### Computed substitution energy, change in volume per atom and distance to the site's neighbours of germanium-doped crystals that contain silicon

I calculated substitution energy, change in volume per atom and distance to the site's neighbours for 13 germanium-doped crystals that contain silicon with PBEsol, using VASP. The results are collected in the table below.

```
crystal	crystal structure	defect	substitution energy (eV)	change in volume (%)	mean distance to neighbours (Å)
SiSn	zinc blende	Ge-doped, cell of 32 atoms	-0.087	-1.5	2.441
ZrTi2PtSi4	Pm	Ge-doped, cell of 32 atoms	0.635	0.5	2.677
CoSi2	I4/mmm	Ge-doped, +1% biaxial strain in the (001) plane, cell of 24 atoms	0.708	0.6	2.341
MnCo2Si	Heusler	Ge-doped, cell of 32 atoms	0.848	0.6	2.441
LaIrSi3	I4mm	Ge-doped, cell of 25 atoms	0.207	0.7	2.608
Si5SnC6	Cm	Ge-doped, cell of 36 atoms	1.079	0.7	1.998
ZnSiP2	R3m	Ge-doped, cell of 28 atoms	1.730	0.7	2.341
Pt2Si	P31m	Ge-doped, cell of 27 atoms	1.048	0.8	2.557
Pd2Si	P-62m	Ge-doped, cell of 27 atoms	0.767	0.8	2.511
CoNi3Si2	Pmc2_1	Ge-doped, cell of 24 atoms	0.917	1.0	2.428
Na2CdSiO4	C222_1	Ge-doped, cell of 32 atoms	3.387	1.5	1.768
SiN2	Pa-3	Ge-doped, cell of 24 atoms	2.600	2.0	1.973
Zr3Si3N8	R3	Ge-doped, cell of 28 atoms	6.427	5.0	2.376
```

The largest value of substitution energy in this set, 6.427 eV, is that of Ge-doped Zr3Si3N8. The smallest, -0.087 eV, is that of Ge-doped SiSn. The change in volume per atom and the substitution energy tend to rise together: a larger change in volume per atom usually comes with a higher substitution energy. Ge-doped CoNi3Si2 and Ge-doped ZnSiP2 are an exception. Ge-doped CoNi3Si2 has the larger change in volume per atom (1.0 % against 0.7 %). Yet its substitution energy is lower, at 0.917 eV against 1.730 eV. All defects are taken as neutral. Their energies refer to atoms exchanged with the pure elements.